Calculated effective electron mass and effective hole mass for crystals that contain titanium

SIESTA calculations at the LDA+U level gave the effective electron mass and effective hole mass of the 6 crystals that contain titanium listed here. All calculations use structures relaxed earlier with PBEsol. No calculation enters the mean atomic mass, which follows from the formula.

```
crystal        structure  electron mass (mₑ)  hole mass (mₑ)  mean atomic mass (u)
TiSnPb2O6           Pmm2               0.530           0.584                  67.7
TiGeO4            Pmn2_1               0.580           1.572                  30.7
Mg2TiSnO6             R3               0.649           1.792                  31.1
ZrTiO4            I4_1md               1.049           2.057                  33.8
Li4Ti2SiGeO10      P-4m2               1.757           1.496                  21.3
ZrTiPb2O6         P4/mcc               0.290           0.480                  64.9
```

The effective hole mass is largest for ZrTiO4 (2.057 mₑ) and smallest for ZrTiPb2O6 (0.480 mₑ). Where the effective electron mass is larger, the effective hole mass is mostly larger as well. One exception: Li4Ti2SiGeO10 has a larger effective electron mass than Mg2TiSnO6 (1.757 mₑ against 0.649 mₑ), while its effective hole mass is smaller (1.496 mₑ against 1.792 mₑ). Calculations of this kind do not show whether all of these crystals can be made, and some exist only on paper.